### A table of films that contain boron with their surface energy and mean nearest-neighbour distance

Here we collect 8 films that contain boron together with their surface energy and mean nearest-neighbour distance. Every value was calculated with SevenNet-l3i5, using SevenNet.

```
crystal           crystal structure    film  surface energy (J/m²)  mean nearest-neighbour distance (Å)
CoNiB(010)                     Ima2   9.8 Å                  3.075                                 2.07
GaBSbN(11-20)                   R3m   5.2 Å                  0.235                                 1.76
Co2B(101)                    I4/mcm   7.9 Å                  2.527                                 2.08
InAg2BS4(100)                   I-4  13.9 Å                  0.457                                 2.15
Mn2AlB2(100)                   Cmmm   5.8 Å                  2.797                                 2.01
AlB2Sb2As(11-20)               P3m1   5.7 Å                  0.627                                 2.10
FeCoB2(010)                    Amm2   5.7 Å                  2.736                                 1.94
TiFeB2(110)                  Pmn2_1   8.0 Å                  2.501                                 1.94
```

The mean nearest-neighbour distance is largest for InAg2BS4(100), at 2.15 Å, and smallest for GaBSbN(11-20), at 1.76 Å. The mean nearest-neighbour distance and the surface energy do not appear to be related in any clear way here.